For 19 point defects in crystals that contain nitrogen, the density of states near the Fermi level and maximum shift of a host atom were calculated with VASP at the PBEsol level. The results are given in the table.

| crystal | crystal structure | defect | DOS within 0.4 eV of the Fermi level (states/eV per atom) | max. shift of a host atom (Å) |
|---|---|---|---|---|
| TaMoCN | P3m1 | C-on-N antisite (next to 6 Ta), cell of 32 atoms | 0.348 | 0.014 |
| Hf3CN2 | C2/m | N-on-C antisite, cell of 24 atoms | 0.266 | 0.017 |
| Zr4CN3 | Pm-3m | C-on-N antisite, cell of 32 atoms | 0.300 | 0.019 |
| Ta3Nb2CN4 | P3m1 | C vacancy, cell of 39 atoms | 0.256 | 0.032 |
| TiTaWN3 | P-6 | Ti-on-Ta antisite, cell of 36 atoms | 0.127 | 0.035 |
| HfTiN2 | P-6m2 | H interstitial, cell of 37 atoms | 0.264 | 0.052 |
| HfMoN2 | P-6m2 | H interstitial, cell of 37 atoms | 0.277 | 0.067 |
| TaNbN2 | P-3m1 | Nb vacancy, cell of 31 atoms | 0.279 | 0.067 |
| Ta2Nb3N5 | P-6m2 | B interstitial, cell of 41 atoms | 0.172 | 0.084 |
| Zr2Hf2TiN5 | C2/m | N vacancy (next to 2 Hf, 1 Ti and 3 Zr), cell of 29 atoms | 0.369 | 0.101 |
| ZrHfTiN3 | P3m1 | Zr vacancy, cell of 23 atoms | 0.312 | 0.110 |
| Hf4CN3 | I4/mmm | Hf vacancy (next to 2 C and 4 N), cell of 31 atoms | 0.212 | 0.113 |
| La3InN | Pm-3m | N vacancy, cell of 39 atoms | 0.664 | 0.122 |
| Zr2Hf2C3N | R-3m | Hf vacancy, cell of 31 atoms | 0.209 | 0.129 |
| RuMoN2 | P6_3/mmc | Mo vacancy, cell of 31 atoms | 0.700 | 0.335 |
| ZrNbCN | P4/mmm | C interstitial, cell of 33 atoms | 0.334 | 0.350 |
| NbIn3N4 | Pm-3m | N vacancy (next to 6 In), cell of 31 atoms | 0.184 | 0.414 |
| WN | WC type | O interstitial, cell of 37 atoms | 0.430 | 0.531 |
| Ga6AsP2N3 | Cm | Ga vacancy (site 5 of 6), cell of 23 atoms | 0.131 | 1.986 |

From the values obtained, no clear connection between the maximum shift of a host atom and the density of states near the Fermi level is found. The density of states near the Fermi level ranges from 0.127 states/eV per atom for the Ti-on-Ta antisite in TiTaWN3 to 0.700 states/eV per atom for the Mo vacancy in RuMoN2.